**Calculated values of density, formation energy and volume per atom for a set of crystals that contain sodium**

For this table we calculated the density, formation energy and volume per atom of 13 crystals that contain sodium, using MACE-MPA-0 as implemented in MACE. No calculation was needed for the mean atomic mass, because it is set by the formula of each crystal.

| crystal | structure | density (g/cm³) | formation energy (eV/atom) | mean atomic mass (u) | volume per atom (Å³) |
|---|---|---|---|---|---|
| NaNdO2 | I4_1/amd | 5.211 | -2.785 | 50 | 15.871 |
| KNa2Nb3O9 | P3m1 | 4.221 | -2.578 | 34 | 13.317 |
| NaLiB2O4 | C2 | 2.924 | -2.375 | 14 | 8.204 |
| Na4Ta2NbBiO12 | I4/mmm | 5.944 | -2.321 | 47 | 13.239 |
| Na3I2Br | P-3m1 | 3.436 | -1.494 | 67 | 32.433 |
| Na3NbO8 | I-42m | 2.969 | -1.478 | 24 | 13.512 |
| Na4IrO4 | I4/m | 4.633 | -1.386 | 39 | 13.867 |
| NaLaBiI | P4/mmm | 5.745 | -1.087 | 124 | 35.972 |
| Na3LiNb4N8 | R-3m | 4.827 | -0.797 | 35 | 12.032 |
| NaCu4SO3 | P3m1 | 5.186 | -0.530 | 40 | 12.710 |
| Na2WSe4 | P-62m | 5.435 | -0.522 | 78 | 23.820 |
| Na2Li4InSb | R-3m | 3.072 | -0.354 | 39 | 20.968 |
| NaGaCuS3 | Imm2 | 3.653 | -0.340 | 42 | 19.123 |

- On the whole, density and mean atomic mass rise together here: a higher density usually comes with a higher mean atomic mass.
- One exception is Na3LiNb4N8. Its density is higher than that of Na3I2Br (4.827 g/cm³ against 3.436 g/cm³), yet its mean atomic mass is lower (35 u against 67 u).
- Why is Na3I2Br less dense than Na3LiNb4N8 despite its heavier atoms? Each atom occupies more space (32.433 Å³ against 12.032 Å³), and that outweighs the extra mass.
- The 3 crystals that contain lithium have a mean density of 3.608 g/cm³. The others average 4.643 g/cm³.